The surface energy, ionisation energy and minimum direct gap shown here were calculated for 17 films that contain indium with GPAW at the r2SCAN level.

| crystal | crystal structure | film | surface energy (J/m²) | ionisation energy (eV) | minimum direct gap (eV) |
|---|---|---|---|---|---|
| ScIn2N3(100) | Cmc2_1 | 5.3 Å | 1.59 | 5.3 | 1.3 |
| InCd2CuS4(100) | I-42m | 14.1 Å | 1.02 | 5.1 | 1.2 |
| AlInP2(100) | P-4m2 | 10.0 Å | 0.86 | 5.5 | 1.7 |
| Al2InAs3(11-20) | P3m1 | 6.2 Å | 0.77 | 5.5 | 0.9 |
| InP(11-20) | wurtzite | 10.4 Å | 0.65 | 5.5 | 1.7 |
| GaIn2Sb2As(010) | Imm2 | 6.6 Å | 0.55 | 4.8 | 0.5 |
| Ga2InSb3(100) | I-4m2 | 8.9 Å | 0.50 | 4.7 | 0.7 |
| AlIn2Sb2As(010) | Imm2 | 13.2 Å | 0.47 | 4.8 | 0.8 |
| In3Sb2As(100) | I-4m2 | 9.0 Å | 0.46 | 4.8 | 0.9 |
| InSb(110) | zinc blende | 9.2 Å | 0.44 | 4.8 | 1.1 |
| Ga3In2Sb5(100) | Imm2 | 4.4 Å | 0.42 | 5.1 | 1.4 |
| InCuSe2(110) | I-42d | 6.1 Å | 0.40 | 5.3 | 1.2 |
| ZnIn2Se4(101) | I-42m | 5.1 Å | 0.38 | 6.5 | 1.9 |
| InCuTe2(110) | I-42d | 6.7 Å | 0.35 | 5.0 | 1.1 |
| GaInS3(100) | C2/m | 8.0 Å | 0.31 | 7.1 | 2.1 |
| AgInTe2(110) | I-42d | 6.8 Å | 0.28 | 5.5 | 1.5 |
| InBiTe2(11-20) | R-3m | 9.0 Å | 0.27 | 4.2 | 0.5 |

- Splitting the table by whether the crystals contain arsenic gives a mean minimum direct gap of 0.8 eV for those 4 and 1.3 eV for the others.
- Crystals with larger minimum direct gaps mostly have higher ionisation energies as well.
- Compare Ga3In2Sb5(100) and Al2InAs3(11-20). With 1.4 eV, the minimum direct gap of Ga3In2Sb5(100) is larger than the 0.9 eV of Al2InAs3(11-20), yet its ionisation energy, 5.1 eV, is lower than 5.5 eV.